Table of maximum gap near the Fermi level and change in volume per atom for point defects in crystals that contain selenium

For 16 point defects in crystals that contain selenium, this entry gives maximum gap near the Fermi level and change in volume per atom as obtained from r2SCAN calculations in VASP 6.6.1.

| crystal | crystal structure | defect | max. gap near the Fermi level (eV) | change in volume (%) |
|---|---|---|---|---|
| CdSe | wurtzite | 25% Be | 1.3 | −10.4 |
| TiSn3SeS7 | Cm | Al-doped, cell of 24 atoms | 0.6 | −2.8 |
| Na3CaYSe4 | P-43m | Ti-doped, cell of 36 atoms | 1.7 | −2.3 |
| Cu2ZnSnSe4 | I-4 | Ru-doped, cell of 32 atoms | 0.4 | −2.3 |
| Cd3TeSe2 | P3m1 | 12.5% P | 0.8 | −1.4 |
| Cd3SeS2 | Cmc2_1 | 16.7% Al | 1.5 | −1.1 |
| Na3BiSe4 | I-43m | Sb-doped, cell of 32 atoms | 1.3 | −0.3 |
| Na2Ag2TeSe | P4mm | As-doped, cell of 24 atoms | 0.5 | −0.1 |
| Al2CdSe4 | I-4 | Mg-doped, cell of 35 atoms | 2.6 | 0.5 |
| Cd6SeS5 | Cm | 10% As | 1.1 | 0.9 |
| Mo3Se4 | R-3 | I-doped, cell of 28 atoms | 1.3 | 1.0 |
| Mg3Zn3TeSe5 | P31m | 6.67% Sb | 1.8 | 1.3 |
| MgZnSe2 | P3m1 | Sb-doped, cell of 36 atoms | 1.6 | 1.4 |
| Zn3CdTe2Se2 | Pm | Cl-doped, cell of 32 atoms | 1.0 | 1.5 |
| Zn3TeSeS | Imm2 | In-doped, cell of 30 atoms | 0.9 | 2.5 |
| Cr4AlCuSe8 | F-43m | 12.5% I | 0.5 | 4.7 |

No clear relation between maximum gap near the Fermi level and change in volume per atom appears in this table. Cr4AlCuSe8 with 12.5% I shows the largest change in volume per atom in the table (4.7 %), while CdSe with 25% Be shows the smallest (−10.4 %).